**Net spin moments per atom across crystals that contain tungsten**

For 6 crystals that contain tungsten we calculated the net spin moments per atom with LDA in Quantum ESPRESSO 7.5, and the table collects those values. We took the structures as relaxed with r2SCAN and then ran the calculations on them. Keep in mind that the mean atomic mass comes from the formula, not from the calculations.

| crystal | structure | net moment per atom (μB) | mean atomic mass (u) |
|---|---|---|---|
| Co6WMo | P-6m2 | 0.2 | 79 |
| TiWSi2O8 | Imm2 | 0.0 | 35 |
| HfTi2WO8 | Imm2 | 0.1 | 49 |
| Ba2CoWO6 | Fm-3m | 0.3 | 61 |
| CoWPb2O6 | Fm-3m | 0.3 | 75 |
| VW3O8 | Cmmm | 0.1 | 61 |

- Averaged over the 3 crystals that contain cobalt, the net spin moment per atom is 0.3 μB, while the others come to 0.1 μB.
- There's a tendency here. Where the mean atomic mass is higher, the net spin moment per atom is usually larger as well.
- Against the trend, Co6WMo has a higher mean atomic mass than Ba2CoWO6, 79 u against 61 u, and a net spin moment per atom that is smaller, 0.2 μB against 0.3 μB.